**Formation energy, density and volume per atom of crystals of space group I4/m**

The table lists formation energy, density and volume per atom for 12 crystals of space group I4/m, all computed with SevenNet-l3i5 in SevenNet 0.13.0.

| crystal | formation energy (eV/atom) | density (g/cm³) | volume per atom (Å³) |
|---|---|---|---|
| Ta4VN5 | -0.98 | 13.3 | 10.54 |
| Ni4W | -0.14 | 11.9 | 11.71 |
| HfPbO3 | -2.52 | 8.1 | 17.76 |
| Zr4CrN5 | -1.37 | 6.9 | 11.72 |
| Ba2NbBiO6 | -2.43 | 6.8 | 16.32 |
| Sr2TaGaO6 | -2.76 | 6.8 | 12.67 |
| PbTiO3 | -2.32 | 6.5 | 15.37 |
| Sr2NbBiO6 | -2.41 | 6.2 | 15.29 |
| Ca2NbRuO6 | -2.32 | 5.0 | 12.27 |
| Sr4CaO5 | -2.76 | 4.6 | 16.95 |
| Ca2ZrNbO6 | -2.92 | 4.5 | 13.20 |
| CsRb2ScF6 | -3.32 | 3.6 | 21.62 |

- The density ranges from 3.6 g/cm³ for CsRb2ScF6 to 13.3 g/cm³ for Ta4VN5.
- Crystals with a higher formation energy mostly have a higher density too.
- One exception is PbTiO3. Its formation energy is higher than that of HfPbO3 (-2.32 eV/atom vs -2.52 eV/atom), but its density is lower (6.5 g/cm³ vs 8.1 g/cm³).
- The 3 crystals that contain calcium have a mean density of 4.7 g/cm³, the others 7.8 g/cm³.